## Point defects in crystals that contain tantalum compared by defect formation energy and density of states near the Fermi level

This covers 14 point defects in crystals that contain tantalum. The defect formation energy and density of states near the Fermi level in the table were all obtained from r2SCAN calculations in VASP.

<table>
<tr><th>crystal</th><th>crystal structure</th><th>defect</th><th>defect formation energy (eV)</th><th>DOS within 0.4 eV of the Fermi level (states/eV per atom)</th></tr>
<tr><td>Ta5NbN6</td><td>Pm</td><td>Nb-on-Ta antisite (site 4 of 5), cell of 24 atoms</td><td>0.0</td><td>0.1</td></tr>
<tr><td>TaNbAl12Mo2</td><td>Pmmm</td><td>Al vacancy (site 1 of 6), cell of 31 atoms</td><td>0.2</td><td>0.2</td></tr>
<tr><td>Ta2Nb3N5</td><td>P-6m2</td><td>Nb vacancy (site 1 of 2), cell of 39 atoms</td><td>4.0</td><td>0.2</td></tr>
<tr><td>Ta3WN4</td><td>P-6m2</td><td>Ta vacancy (site 1 of 2), cell of 31 atoms</td><td>1.6</td><td>0.2</td></tr>
<tr><td>HfTaNbC3</td><td>Imm2</td><td>Nb vacancy, cell of 29 atoms</td><td>5.2</td><td>0.2</td></tr>
<tr><td>Zr2TaC2N</td><td>I4/mmm</td><td>N vacancy, cell of 29 atoms</td><td>2.4</td><td>0.3</td></tr>
<tr><td>Ta3Nb2C5</td><td>C2/m</td><td>Nb vacancy, cell of 29 atoms</td><td>3.6</td><td>0.3</td></tr>
<tr><td>TaAlSiC</td><td>R3m</td><td>Si vacancy, cell of 27 atoms</td><td>1.5</td><td>0.3</td></tr>
<tr><td>TaWO4</td><td>P-42_1m</td><td>W vacancy, cell of 23 atoms</td><td>0.0</td><td>0.3</td></tr>
<tr><td>TiTaAl6</td><td>Cmmm</td><td>Ta vacancy, cell of 31 atoms</td><td>2.4</td><td>0.3</td></tr>
<tr><td>Ta3Al5</td><td>Pmmm</td><td>Ta vacancy (next to 10 Al and 2 Ta), cell of 31 atoms</td><td>1.1</td><td>0.4</td></tr>
<tr><td>ScTaGa2Pt2</td><td>Pmc2_1</td><td>Pt vacancy (4-fold site), cell of 23 atoms</td><td>2.1</td><td>0.5</td></tr>
<tr><td>Ti2TaNbRu4</td><td>R-3m</td><td>Nb-on-Ru antisite (next to 1 Nb, 3 Ta and 4 Ti), cell of 32 atoms</td><td>0.0</td><td>0.7</td></tr>
<tr><td>Cs2TaBr6</td><td>Fm-3m</td><td>Cs vacancy, cell of 35 atoms</td><td>2.7</td><td>0.8</td></tr>
</table>

As far as this table goes, the density of states near the Fermi level doesn't follow the defect formation energy in any consistent way. The 4 crystals that contain carbon have a mean defect formation energy of 3.2 eV. The rest come to 1.4 eV. For the defect energies, the atoms are taken from or given to the pure elements, and the defects carry no charge.